### Table of work function and density of states near the Fermi level for films with (001) faces

The table lists the work function and density of states near the Fermi level of 6 films with (001) faces, calculated with revPBE in GPAW 26.7.0. Before these calculations, the crystal structures were relaxed with PBE.

| crystal | crystal structure | film | work function (eV) | DOS within 0.2 eV of the Fermi level (states/eV per atom) |
|---|---|---|---|---|
| YSb(001) | rock salt | 12.4 Å | 3.999 | 0.118 |
| AuSb2(001) | Pa-3 | 13.6 Å | 4.112 | 0.395 |
| AuSn4(001) | – | 10 Å, Sn at the surface | 4.206 | 0.471 |
| TiN(001) | rock salt | 4.2 Å | 2.439 | 0.564 |
| TiGe2(001) | Fddd | 4.4 Å | 3.715 | 0.579 |
| WGe2(001) | I4/mmm | 4.1 Å | 4.442 | 1.218 |

The density of states near the Fermi level and the work function did not appear to be related in any clear way here. At the top of the range in density of states near the Fermi level stood WGe2(001) with 1.218 states/eV per atom, and at the bottom YSb(001) with 0.118 states/eV per atom.